Table of band gaps for crystals of space group C2

Using CP2K 2026.2 with PBEsol, I obtained band gaps for 11 crystals of space group C2. These are listed in the table. Before these calculations, I had relaxed the crystal structures with r2SCAN. Unlike the other values, the mean atomic mass follows from the formula alone.

```
crystal	band gap (eV)	mean atomic mass (u)
CoRu4Mo3	0.000	94
Hf3Si3N8	1.783	52
Ti2TaNbV2N6	0.000	46
Al2B3As5	0.912	46
TiWO5	2.153	45
Sc2TaNbO8	3.280	41
Si3Sn3N8	1.319	39
TaNbAl2O8	2.802	38
Na3LiNb4O12	3.745	32
NaLi3Nb4O12	3.978	30
Li4HfCO6	4.395	26
```

- For the 6 crystals that contain oxygen, the band gap averages 3.392 eV. For all other crystals in the table it averages 0.803 eV.
- In most cases a larger band gap goes along with a lower mean atomic mass.
- TiWO5 and Si3Sn3N8 are an exception. TiWO5 has the larger band gap (2.153 eV against 1.319 eV). Yet its mean atomic mass is higher, at 45 u against 39 u.